The table below gathers 14 films that contain magnesium and gives their mean nearest-neighbour distance, electron affinity and band gap, all calculated with PBEsol in Quantum ESPRESSO.

```
crystal	crystal structure	film	mean nearest-neighbour distance (Å)	electron affinity (eV)	band gap (eV)
CaMgO2(10-10)	R-3m	4.6 Å	2.034	1.8	1.8
LiMgN(001)	Pnma	10.0 Å	2.010	2.5	0.4
MgSe(110)	zinc blende	8.4 Å	2.517	3.5	2.8
MgZnO2(11-20)	R-3m	9.0 Å	2.037	3.7	1.2
MgCd2S3(11-20)	P3m1	4.1 Å	2.409	3.7	2.5
MgZn2Te2Se(010)	Imm2	6.4 Å	2.547	3.8	1.4
Mg3Br4F2(100)	I4/mmm	15.4 Å	2.261	3.9	3.5
MgZn3HgS5(11-20)	R3m	7.8 Å	2.306	4.0	1.9
MgGeN2(11-20)	R3m	6.4 Å	1.848	4.1	1.0
MgZn2Se3(010)	Imm2	18.3 Å	2.439	4.2	1.8
MgCd3Se2S2(010)	Cm	10.5 Å	2.491	4.3	1.7
MgCd4Se5(100)	I-4m2	8.6 Å	2.574	4.3	1.5
Mg2ZnO3(10-10)	P-3m1	5.2 Å	1.960	4.3	1.3
MgV2O6(110)	C2/m	6.5 Å	1.714	4.9	2.6
```

The largest electron affinity in the table belongs to MgV2O6(110), at 4.9 eV, while CaMgO2(10-10) sits at the other end with 1.8 eV. Comparing the mean nearest-neighbour distance with the electron affinity reveals no obvious pattern among these crystals.